Crystals that contain silver: minimum direct gaps

Calculated values of minimum direct gaps for 6 crystals that contain silver are collected in the table. The calculations used TASK in VASP 6.6.1. All structures come from an earlier relaxation with PBEsol, a different method. The column of mean atomic mass follows from the formula alone.

| crystal | structure | mean atomic mass (u) | minimum direct gap (eV) |
|---|---|---|---|
| LiAgS | half-Heusler | 49 | 1.771 |
| AgGaS2 | I-42d | 60 | 2.297 |
| LiAgSe | half-Heusler | 65 | 1.230 |
| LiAgTe | half-Heusler | 81 | 1.618 |
| CaAgSb | Pnma | 90 | 0.808 |
| GaAgHg2Te4 | I-4 | 136 | 0.381 |

As a rule, a higher mean atomic mass goes with a smaller minimum direct gap in this table. AgGaS2 runs against this: its mean atomic mass is higher than that of LiAgS (60 u against 49 u), yet its minimum direct gap, 2.297 eV, is larger than the 1.771 eV of LiAgS. In the series LiAgS 1.771 eV, LiAgSe 1.230 eV, LiAgTe 1.618 eV, one element is replaced by the next one down its group each time, and the minimum direct gap does not change in one direction throughout. At the top of the range, AgGaS2 reaches a minimum direct gap of 2.297 eV. At the bottom stands GaAgHg2Te4 with 0.381 eV.